**Computed mean nearest-neighbour distance and surface energy for films that contain silicon**

What follows are the calculated mean nearest-neighbour distance and surface energy of 7 films that contain silicon. The method was PET-OMat-S, and the program was UPET.

```
crystal       crystal structure    film  mean nearest-neighbour distance (Å)  surface energy (J/m²)
TiWSi4(110)                F222   6.1 Å                                 2.45                    2.4
TaSi2(0001)              P6_222   4.4 Å                                 2.55                    2.0
TiMoSi2(010)              P-6m2   8.8 Å                                 2.50                    1.9
NiSi(001)                  Pnma   8.3 Å                                 2.28                    1.8
NiSi2(110)             fluorite   5.7 Å                                 2.33                    1.2
Si3C(11-20)                 R3m   3.4 Å                                 1.92                    0.7
Ni2SiGe(001)               P2_1  13.8 Å                                 2.33                    0.7
```

As a rule, the surface energy is higher where the mean nearest-neighbour distance is larger. Ni2SiGe(001) and NiSi(001) go against this tendency. Ni2SiGe(001) has the larger mean nearest-neighbour distance, 2.33 Å against 2.28 Å. Yet its surface energy is lower, 0.7 J/m² against 1.8 J/m².